Calculated Poisson's ratio, formation energy and Debye temperature of crystals of space group P1

Calculations with MACE-MPA-0 in MACE were carried out for 9 crystals of space group P1, and the resulting Poisson's ratio, formation energy and Debye temperature are tabulated below. The column of mean atomic masses was derived from the formulas, not from the calculations. Calculations of this kind do not show whether all of these crystals can be made, and some of them exist only on paper.

\begin{tabular}{lrrrr}
\hline
crystal & Poisson's ratio & formation energy (eV/atom) & elastic Debye temperature (K) & mean atomic mass (u) \\
\hline
HfSi2SnO8 & 0.24 & -2.67 & 303.07 & 40.1 \\
Mg4Se3S5 & 0.34 & -0.78 & 275.63 & 41.2 \\
Na10In2Se3S5 & 0.31 & -1.02 & 215.20 & 42.8 \\
Al2Ga4As3P3 & 0.29 & -0.45 & 365.51 & 54.2 \\
ZnAl6In3 & 0.41 & 0.10 & 169.46 & 57.2 \\
Ga5SbAs2N2 & 0.29 & -0.15 & 281.78 & 64.8 \\
Mg2InCuSe4 & 0.34 & -0.81 & 216.53 & 67.9 \\
La8SeS7O4 & 0.31 & -2.73 & 282.88 & 73.9 \\
RbK3Sn2I12 & 0.37 & -1.03 & 72.52 & 109.1 \\
\hline
\end{tabular}

A tendency can be seen in the table: where the Poisson's ratio is higher, the Debye temperature is usually lower. An exception to this is found in Mg4Se3S5 and Na10In2Se3S5. The Poisson's ratio of Mg4Se3S5 is higher (0.34 against 0.31), yet its Debye temperature is higher, at 275.63 K compared with 215.20 K.